**Zirconium-doped crystals that contain oxygen: gap between filled and empty levels, substitution energy and distance to the site's neighbours**

The table lists the gap between filled and empty levels, substitution energy and distance to the site's neighbours of 8 zirconium-doped crystals that contain oxygen. All values were calculated with PBEsol in VASP 6.6.1.

```
crystal    crystal structure                                                             defect  gap between filled and empty levels (eV)  substitution energy (eV)  mean distance to neighbours (Å)
NaScO2              I4_1/amd                                         Zr-doped, cell of 32 atoms                                       0.0                     1.534                           2.1537
Ba2HfTiO6              Fm-3m                                         Zr-doped, cell of 40 atoms                                       2.4                     0.431                           2.0964
ScTaO4                I4_1md                                         Zr-doped, cell of 36 atoms                                       0.0                     1.024                           2.0914
MgTi2CdO6                 R3                                         Zr-doped, cell of 40 atoms                                       3.2                    −0.568                           2.0898
Al3InO6                   R3                                         Zr-doped, cell of 40 atoms                                       0.0                     1.633                           2.0874
BaSnO3      cubic perovskite                                         Zr-doped, cell of 35 atoms                                       1.7                    −5.814                           2.0824
LiTaO3                   R3c                                         Zr-doped, cell of 40 atoms                                       0.0                     1.558                           2.0768
SnSiO4                  Cmmm  Zr-doped, +2% biaxial strain in the (001) plane, cell of 24 atoms                                       2.2                    −4.803                           2.0689
```

In this table, the gap between filled and empty levels mostly falls as the substitution energy rises. A few crystals may depart from this. Compare Zr-doped Ba2HfTiO6 with Zr-doped BaSnO3. The substitution energy is 0.431 eV for Zr-doped Ba2HfTiO6 and −5.814 eV for Zr-doped BaSnO3. The gap between filled and empty levels, however, is 2.4 eV for Zr-doped Ba2HfTiO6 and 1.7 eV for Zr-doped BaSnO3, so that of Zr-doped Ba2HfTiO6 is larger.

The defects considered here carry no charge. Atoms removed or added are exchanged with the pure elements.